## Calculated density of states near the Fermi level and distance to the site's neighbours of palladium-doped crystals

The density of states near the Fermi level and distance to the site's neighbours of 11 palladium-doped crystals were calculated with PBE by means of the unnamed code. The values are reported in the table below.

```
crystal,crystal structure,defect,DOS within 0.4 eV of the Fermi level (states/eV per atom),mean distance to neighbours (Å)
Al4CoAg,R-3m,"Pd-doped, cell of 24 atoms",0.464,2.5740
CoNiPt2Si4,Pm,"Pd-doped, cell of 32 atoms",0.300,2.6221
TaCo2Ir,P4/mmm,"Pd-doped, cell of 32 atoms",0.883,2.6622
AlNi,R-3m,"Pd-doped, +1.6% biaxial strain in the (0001) plane, cell of 32 atoms",0.496,2.6952
CaRh2,cubic Laves,"Pd-doped, cell of 24 atoms",0.982,2.7174
AlCu2Ag,Cmmm,"Pd-doped, cell of 32 atoms",0.290,2.7566
PtRu2,Immm,"Pd-doped, cell of 27 atoms",0.980,2.7632
ScAl,CsCl type,"Pd-doped, cell of 32 atoms",0.582,2.9056
AgAu7,Fm-3m,"Pd-doped, cell of 32 atoms",0.290,2.9123
LuCu5,F-43m,"Pd-doped, cell of 24 atoms",0.494,2.9422
LuInAu2,Heusler,"Pd-doped, cell of 32 atoms",0.390,2.9684
```

For these crystals, knowledge of the distance to the site's neighbours gives no clear indication of the density of states near the Fermi level. The 3 crystals that contain silver have a mean density of states near the Fermi level of 0.348 states/eV per atom, while the mean for the remaining crystals is 0.638 states/eV per atom. The comparison of Pd-doped AlCu2Ag with Pd-doped PtRu2 is instructive. With a distance to the site's neighbours of 2.7566 Å and 2.7632 Å, respectively, the two are almost alike in this respect, but their densities of states near the Fermi level of 0.290 states/eV per atom and 0.980 states/eV per atom are clearly distinct.